**Maximum gap near the Fermi level and distance to the site's neighbours across point defects in crystals that contain sulfur**

The table below lists the maximum gap near the Fermi level and distance to the site's neighbours of 10 point defects in crystals that contain sulfur, all calculated with r2SCAN in VASP.

```
crystal   crystal structure                             defect  max. gap near the Fermi level (eV)  mean distance to neighbours (Å)
BPS4                    I-4         Hg-doped, cell of 30 atoms                                2.69                             2.48
Cs4Au6S5               P31m                           12.5% Ba                                2.53                             3.93
CdS             zinc blende         Ti-doped, cell of 32 atoms                                1.72                             2.46
AgHgAsS3                 Cc                           16.7% Li                                1.53                             2.52
AlS                       –  Cd-doped, sheet, cell of 36 atoms                                1.50                             2.58
BeS             zinc blende         Si-doped, cell of 54 atoms                                1.47                             2.25
WMoTeS3                   –                    16.7% Ta, sheet                                1.34                             2.44
Cd6Se5S                  R3                           16.7% Ag                                0.97                             2.60
MoTeS                     –  Sb-doped, sheet, cell of 36 atoms                                0.89                             2.77
YTlS2                  R-3m                             25% Sn                                0.59                             2.72
```

Of all the crystals here, Si-doped BeS has the smallest distance to the site's neighbours, 2.25 Å, and Cs4Au6S5 with 12.5% Ba the largest, 3.93 Å. There is no clear trend linking maximum gap near the Fermi level to distance to the site's neighbours among these crystals.